## Net spin moment per atom and shear modulus of crystals of three elements from calculation

Calculations with PBEsol in VASP supplied the net spin moment per atom and shear modulus shown here for 6 crystals of three elements. Only the formula is needed for the mean atomic mass, so it is not a result of the calculations.

| crystal | net moment per atom (μB) | mean atomic mass (u) | shear modulus (GPa) |
|---|---|---|---|
| RbMnH3 (cubic perovskite) | 0.000 | 28.69 | 33 |
| CdFe2O4 (I4_1/amd) | 0.000 | 41.16 | 36 |
| RbCoF3 (cubic perovskite) | 0.000 | 40.28 | 37 |
| NbVC2 (P-6m2) | 0.118 | 41.97 | 148 |
| VNiP (half-Heusler) | 0.582 | 46.87 | 39 |
| ScMnS2 (P4/mmm) | 1.051 | 41.00 | 46 |

Sorting by shear modulus shows a tendency: the higher the shear modulus, the larger the net spin moment per atom, with some departures. Consider NbVC2 and VNiP. Although the shear modulus of NbVC2 is higher (148 GPa against 39 GPa), its net spin moment per atom is smaller: 0.118 μB against 0.582 μB.